## Crystals that contain nickel: minimum optical phonon frequency, density, volume per atom and maximum zone-centre phonon frequency without LO shift

For 12 crystals that contain nickel I calculated the minimum optical phonon frequency, density, volume per atom and maximum zone-centre phonon frequency without LO shift with MACE-MPA-0, running the calculations in MACE 0.3.16. The table lists the results.

| crystal | min. optical phonon at Γ (cm⁻¹) | density (g/cm³) | volume per atom (Å³) | max. phonon at Γ, no LO shift (cm⁻¹) |
|---|---|---|---|---|
| HfNiSi4 (P2/c) | -91 | 6.399 | 15.117 | 360.27 |
| Ni4Pt4Ge3Sn5 (Pm) | 22 | 10.547 | 17.974 | 219.26 |
| NiAg2PtSi4 (Pm) | 28 | 7.050 | 17.130 | 350.84 |
| Al7Co2Ni2Cu4 (P3m1) | 65 | 5.324 | 14.104 | 346.74 |
| NiRu5 (P-6m2) | 82 | 11.584 | 13.476 | 234.49 |
| FeNi3Pt4 (P-4m2) | 88 | 15.386 | 13.656 | 235.58 |
| Mn2Ni4AuPd (Pmmm) | 91 | 10.269 | 13.099 | 238.43 |
| Co3Ni8Pt (C2/m) | 98 | 10.180 | 11.438 | 275.57 |
| Mn2FeNi9 (Cmmm) | 113 | 8.470 | 11.337 | 270.39 |
| Ni2Rh3 (C2/m) | 119 | 10.797 | 13.107 | 211.34 |
| MnCoNiPd (Pmm2) | 124 | 8.971 | 12.911 | 215.91 |
| CaCoNiP2 (I-4m2) | 131 | 5.162 | 14.130 | 305.88 |

The maximum zone-centre phonon frequency without LO shift is highest for HfNiSi4, at 360.27 cm⁻¹, and lowest for Ni2Rh3, at 211.34 cm⁻¹. Most crystals with a higher density come out with a lower maximum zone-centre phonon frequency without LO shift.

FeNi3Pt4 has a higher density than MnCoNiPd (15.386 g/cm³ against 8.971 g/cm³), yet its maximum zone-centre phonon frequency without LO shift is higher (235.58 cm⁻¹ against 215.91 cm⁻¹). HfNiSi4 is a further exception when compared with CaCoNiP2. Its density of 6.399 g/cm³ is higher than the 5.162 g/cm³ of CaCoNiP2, and still its maximum zone-centre phonon frequency without LO shift of 360.27 cm⁻¹ is higher than the 305.88 cm⁻¹ of CaCoNiP2. In this table, a negative frequency stands for an imaginary one. An imaginary frequency means that the structure is not stable in this form. Not every crystal here is known to be makeable. The calculations do not settle this, and some of the structures exist only on paper.